## Crystals that contain iodine and their volumes per atom

In this section I turn to 13 crystals that contain iodine. Their volumes per atom, as listed below, come from calculations with PBE+U that I carried out in VASP. The mean atomic mass in the table is not a result of the calculations. It follows directly from the chemical formula.

```
crystal	volume per atom (Å³)	mean atomic mass (u)
Sr2EuI6 (C2/c)	45.71	120.96
CuI (zinc blende)	28.83	95.22
Gd2INCl2 (Pbcn)	28.24	87.72
Eu2BIO3 (P2_1/c)	19.63	69.95
MnTl2I6O18 (R-3)	16.77	56.04
CrAg2I6O18 (R-3)	15.40	48.78
MnI2O6 (P2_1)	16.59	44.97
K2CrI6O18 (P-1)	16.29	43.69
LiNiI3O9 (P-1)	15.18	42.17
Li2CrI6O18 (P3)	14.91	41.31
Sr4Mn6IO18 (I23)	13.70	37.76
NaCr2IO6 (I4/mmm)	12.64	34.99
LiFe2IO6 (P-31m)	11.09	34.15
```

The largest volume per atom in the table belongs to Sr2EuI6 and the smallest to LiFe2IO6. There is a tendency, though not a strict one, for the mean atomic mass to increase with the volume per atom. I note an exception in MnI2O6 and CrAg2I6O18. Although MnI2O6 has a larger volume per atom (16.59 Å³) than CrAg2I6O18 (15.40 Å³), its mean atomic mass of 44.97 u is lower than the 48.78 u found for CrAg2I6O18. Among the crystals that contain oxygen, of which there are 10, the volume per atom averages 15.22 Å³, while among the rest it averages 34.26 Å³.